Values of minimum optical phonon frequency and mean nearest-neighbour distance for 9 crystals of space group Imm2. They were calculated in UPET with PET-MAD-S 1.6.

| crystal | min. optical phonon at Γ (cm⁻¹) | mean nearest-neighbour distance (Å) |
|---|---|---|
| AlGa2SbP2 | 73.8 | 2.430 |
| Li3SiC2 | 61.1 | 1.864 |
| In2Sb2Te3Se3 | -69.8 | 2.899 |
| Ti3MoN2 | 176.8 | 2.028 |
| Si2C | 229.8 | 1.977 |
| HfMoP2 | 142.2 | 2.507 |
| Al2B3As2P3 | 92.8 | 2.108 |
| Cd4PbSe5 | 15.1 | 2.681 |
| Sc2Ga3Sb5 | 17.3 | 2.699 |

There is a tendency here. Crystals with a higher minimum optical phonon frequency usually have a smaller mean nearest-neighbour distance. HfMoP2 goes against this: its minimum optical phonon frequency is higher than that of Li3SiC2 (142.2 cm⁻¹ against 61.1 cm⁻¹), yet its mean nearest-neighbour distance is larger (2.507 Å against 1.864 Å). For minimum optical phonon frequency, the top value is 229.8 cm⁻¹, for Si2C. The bottom value is -69.8 cm⁻¹, for In2Sb2Te3Se3.

Some frequencies below may be negative. These are imaginary frequencies, and they mean the structure is not stable in this form.